**Computed lattice parameter a, maximum zone-centre phonon frequency without LO shift, static permittivity and refractive index of selected crystals with the rock-salt structure**

The table lists the lattice parameter a, maximum zone-centre phonon frequency without LO shift, static permittivity and refractive index of 7 crystals with the rock-salt structure. All values were calculated with AM05 in VASP 6.6.1.

| crystal | a (Å) | max. phonon at Γ, no LO shift (cm⁻¹) | static relative permittivity | long-wavelength refractive index |
|---|---|---|---|---|
| KCl | 6.3518 | 123.04 | 5.8 | 1.52 |
| NaBr | 5.9995 | 125.11 | 7.1 | 1.68 |
| NaI | 6.4895 | 103.40 | 8.3 | 1.83 |
| CaS | 5.6589 | 223.02 | 12.0 | 2.27 |
| AlN | 4.0423 | 468.68 | 18.0 | 2.27 |
| BaSe | 6.5846 | 101.83 | 14.3 | 2.31 |
| MgS | 5.1858 | 240.84 | 14.8 | 2.33 |

The highest static permittivity in the table belongs to AlN, with 18.0. The lowest belongs to KCl, with 5.8. Crystals with a higher static permittivity mostly have a higher refractive index as well. Compare AlN with BaSe. AlN has the higher static permittivity of the two, 18.0 against 14.3. Its refractive index is still lower, 2.27 against 2.31. This pair is an exception.